I calculated the density of states near the Fermi level and work function of 6 films that contain gallium with revPBE. The program used was SIESTA. The results are collected in the table. A relaxation with PBE was done first. The calculations here use the resulting structures.

```
crystal,crystal structure,film,DOS within 0.2 eV of the Fermi level (states/eV per atom),work function (eV)
CaGa2(11-20),P6_3/mmc,9.0 Å,0.7,3.31
BaCaGa4P4(11-20),P-3m1,5.9 Å,0.4,3.46
HfGa2Co3(110),–,"12 Å, Hf at the surface",0.6,3.64
TiGa2Co3(110),–,"12 Å, Ti at the surface",0.8,4.08
GaCo(110),–,"12 Å, Ga at the surface",0.6,4.54
AlGa2Co3(110),–,"12 Å, Al at the surface",0.6,4.61
```

There is no obvious pattern linking the work function to the density of states near the Fermi level in these data. Among these crystals, the density of states near the Fermi level is highest for TiGa2Co3(110), with 0.8 states/eV per atom. It is lowest for BaCaGa4P4(11-20), with 0.4 states/eV per atom.